**Worked example: maximum atomic spin moment and effective electron mass of crystals that contain cadmium**

This table gives calculated values of maximum atomic spin moment and effective electron mass for 6 crystals that contain cadmium. The calculations were done with PBE in VASP. Only the mean atomic mass column was not calculated in this way: it is taken from the formula.

```
crystal           max. spin moment of an atom (μB)  electron mass (mₑ)  mean atomic mass (u)
Ti2MnCdO6 (R-3)                               4.38                 2.9                  35.9
Ti2MnCdO6 (R3)                                4.37                 2.2                  35.9
MnCdS2 (Pmn2_1)                               4.32                 0.1                  57.9
MnCdS2 (C2/m)                                 4.24                 0.5                  57.9
MnCdTe2 (Pmn2_1)                              4.29                 1.1                 105.6
MnCd4Te5 (Imm2)                               4.24                 0.1                 114.3
```

In most cases, a crystal whose maximum atomic spin moment is larger has a lower mean atomic mass. Compare MnCdTe2 with MnCdS2 (C2/m). Although MnCdTe2 has the larger maximum atomic spin moment of the two (4.29 μB and 4.24 μB), its mean atomic mass of 105.6 u is higher than the 57.9 u of MnCdS2 (C2/m).